Using GPAW 26.7.0 at the r2SCAN level, I obtained the mean nearest-neighbour distance and density for 7 crystals that contain titanium, as tabulated below. The mean atomic mass is taken from the formula of each crystal and does not come from the computations.

<table>
<tr><th>crystal</th><th>structure</th><th>mean nearest-neighbour distance (Å)</th><th>mean atomic mass (u)</th><th>density (g/cm³)</th></tr>
<tr><td>TiCoBi</td><td>half-Heusler</td><td>2.592</td><td>105.26</td><td>9.8</td></tr>
<tr><td>Zr2HfTiSi8</td><td>Cm</td><td>2.540</td><td>52.79</td><td>5.5</td></tr>
<tr><td>TiMoSi4</td><td>F222</td><td>2.507</td><td>42.69</td><td>5.2</td></tr>
<tr><td>TiCo4W</td><td>R-3m</td><td>2.479</td><td>77.91</td><td>10.4</td></tr>
<tr><td>Ti2TaNbCo8</td><td>R3m</td><td>2.445</td><td>70.09</td><td>9.5</td></tr>
<tr><td>TiBiO3</td><td>cubic perovskite</td><td>2.136</td><td>60.97</td><td>8.2</td></tr>
<tr><td>ZrTiO4</td><td>F-43m</td><td>1.834</td><td>33.85</td><td>2.1</td></tr>
</table>

Of all entries, TiCo4W has the highest density (10.4 g/cm³) and ZrTiO4 the lowest (2.1 g/cm³). I observe a tendency for the density to increase along with the mean atomic mass, with some exceptions.

Compare TiCoBi and TiCo4W. The mean atomic mass of TiCoBi is higher (105.26 u against 77.91 u), but its density is lower (9.8 g/cm³ against 10.4 g/cm³), contrary to the tendency. I find TiCoBi less dense than TiCo4W despite its heavier atoms. The reason is the volume per atom, 17.9 Å³ for TiCoBi against 12.4 Å³ for TiCo4W, since density is the mean atomic mass divided by that volume.